# Point defects in crystals that contain sulfur: outward shift of the neighbours and gap between filled and empty levels

For 12 point defects in crystals that contain sulfur, the outward shift of the neighbours and gap between filled and empty levels were obtained from PBE calculations carried out with VASP, and the results are collected in the following table.

| crystal | crystal structure | defect | mean outward shift of neighbours (Å) | gap between filled and empty levels (eV) |
|---|---|---|---|---|
| Cd3TeSeS | Imm2 | Te-on-S antisite, cell of 30 atoms | 0.226 | 0.515 |
| Cs2Na2TeS | P4mm | Te-on-S antisite, cell of 24 atoms | 0.163 | 2.096 |
| PbS | rock salt | Pb-on-S antisite, cell of 32 atoms | 0.127 | 0.000 |
| MgGeSeS | R3m | Ge vacancy, cell of 27 atoms | 0.067 | 0.000 |
| WS2 | – | S vacancy, sheet, cell of 35 atoms | −0.021 | 1.305 |
| AgGaS2 | I-42d | Ga vacancy, cell of 31 atoms | −0.030 | 0.000 |
| WSeS | – | Se vacancy (site 3 of 3), sheet, cell of 26 atoms | −0.043 | 1.176 |
| MoSBr | F-43m | S vacancy, cell of 23 atoms | −0.075 | 0.767 |
| Zn4TeSeS2 | Pm | Zn-on-Te antisite, cell of 32 atoms | −0.113 | 0.702 |
| ZnHgTeS | P3m1 | Hg vacancy, cell of 35 atoms | −0.119 | 0.000 |
| Zn3CdS4 | P-43m | Zn-on-Cd antisite, cell of 32 atoms | −0.154 | 1.688 |
| Cd5Se2S3 | R3m | Se vacancy (site 2 of 2), cell of 29 atoms | −0.321 | 0.922 |

Among the crystals in the table, the Te-on-S antisite in Cd3TeSeS has the largest outward shift of the neighbours, at 0.226 Å, while the Se vacancy in Cd5Se2S3 has the smallest, at −0.321 Å. The outward shift of the neighbours and the gap between filled and empty levels show no evident connection across these crystals. Averaged over the 3 crystals that contain zinc, the outward shift of the neighbours is −0.129 Å. For the remaining crystals the average is 0.010 Å.